The following data cover 8 crystals of space group I4/mmm that contain oxygen. Their band gap and effective electron mass were calculated with LDA, using VASP. The structures used had previously been relaxed with PBEsol. The mean atomic mass is not a calculated result but follows from the formula.

| crystal | band gap (eV) | electron mass (mₑ) | mean atomic mass (u) |
|---|---|---|---|
| Ba3Y2O6 | 2.53 | 1.27 | 62 |
| Ba3Sc2O5F2 | 3.91 | 0.63 | 52 |
| Ba3Pb2O7 | 0.36 | 0.31 | 78 |
| Ba3Y2O5F2 | 3.55 | 0.45 | 59 |
| Ba3In2O6 | 0.91 | 0.31 | 67 |
| Ba3In2O5F2 | 1.76 | 0.32 | 63 |
| Ba3Sn2O7 | 1.84 | 0.35 | 63 |
| Ba3Sc2O6 | 1.92 | 1.03 | 54 |

There is a general tendency for a higher mean atomic mass to be accompanied by a smaller effective electron mass. The tendency does not hold for Ba3Y2O6 and Ba3Sc2O5F2. Here the crystal with the higher mean atomic mass, Ba3Y2O6 (62 u against 52 u), has the larger effective electron mass (1.27 mₑ against 0.63 mₑ). Ba3Y2O6 and Ba3In2O5F2 have nearly the same mean atomic mass (62 u and 63 u) but clearly different effective electron masses (1.27 mₑ and 0.32 mₑ). The band gaps from LDA should be read as typically smaller than the measured values.